Computed Poisson's ratio, static permittivity and maximum zone-centre phonon frequency without LO shift for crystals that contain sodium

The table that follows reports the Poisson's ratio, static permittivity and maximum zone-centre phonon frequency without LO shift of 18 crystals that contain sodium, each calculated with PBE in VASP.

```
crystal,structure,Poisson's ratio,static relative permittivity,"max. phonon at Γ, no LO shift (cm⁻¹)"
Na3LiCl4,P-43m,0.40,4.1,295.40
KNaGeF6,F-43m,0.27,5.3,582.30
NaF,rock salt,0.23,5.4,228.85
Na6BrCl5,Cmmm,0.25,6.7,190.81
Na4BrCl3,I4/mmm,0.25,7.0,182.13
CsNaI2,P-3m1,0.30,7.5,131.44
NaCu3SO,R3m,0.44,7.8,556.08
Na4Br3Cl,Pm-3m,0.26,8.0,153.23
Na2BrCl,P4/mmm,0.25,8.0,169.16
Na2TeO4,Fddd,0.29,8.5,776.63
NaLiSiH6,F-43m,0.22,9.2,1898.30
NaAgCl2,R-3m,0.39,10.5,175.18
NaAgCl2,P4/mmm,0.35,11.5,188.99
KNaLi2Se2,P4mm,0.26,11.6,376.07
NaLiTa2O4,P-3m1,0.23,13.0,651.22
NaBeAs,half-Heusler,0.32,13.2,425.60
NaLiNb2O4,P-3m1,0.23,13.5,675.81
NaScPBr,R3m,0.27,16.5,308.10
```

No clear connection between the Poisson's ratio and the maximum zone-centre phonon frequency without LO shift emerges from these values. The values of the Poisson's ratio span from 0.22, found for NaLiSiH6, to 0.44, found for NaCu3SO.